This entry gives minimum direct gap, effective hole mass and effective electron mass for 11 crystals of three elements. The values come from revTPSS calculations in VASP. Before these calculations, all structures had been relaxed with PBE. The mean atomic mass is not a calculated result. It follows from the formula.

| crystal | structure | minimum direct gap (eV) | hole mass (mₑ) | mean atomic mass (u) | electron mass (mₑ) |
|---|---|---|---|---|---|
| Mg3Ga2N4 | C2/c | 1.332 | 0.3 | 30 | 0.16 |
| CaSnSe2 | R-3m | 1.041 | 0.3 | 79 | 0.21 |
| Pb6Se5S | Cm | 1.317 | 0.3 | 139 | 0.25 |
| B3SbP2 | Cc | 1.175 | 0.3 | 36 | 0.29 |
| Li4SeS | R-3m | 3.655 | 0.6 | 23 | 0.38 |
| YAlO3 | cubic perovskite | 3.490 | 0.7 | 33 | 0.45 |
| HfSi3O8 | Cmmm | 3.432 | 1.6 | 33 | 0.73 |
| CaMn2O4 | Fddd | 1.669 | 2.0 | 31 | 1.26 |
| Cu7AuO4 | C2/m | 0.341 | 0.5 | 59 | 1.43 |
| Rb4SeS4 | P-43m | 1.484 | 6.2 | 61 | 1.79 |
| MgTiO3 | C2/m | 3.017 | 2.6 | 24 | 2.99 |

The largest effective electron mass is that of MgTiO3, at 2.99 mₑ. The smallest effective electron mass is that of Mg3Ga2N4, at 0.16 mₑ. A larger effective electron mass mostly goes with a larger effective hole mass in this table.

Compare Cu7AuO4 with YAlO3. Cu7AuO4 has the larger effective electron mass (1.43 mₑ against 0.45 mₑ), but its effective hole mass is smaller (0.5 mₑ against 0.7 mₑ). Split the table by whether the crystals contain oxygen. The 5 that do have a mean effective electron mass of 1.37 mₑ. The others average 0.51 mₑ.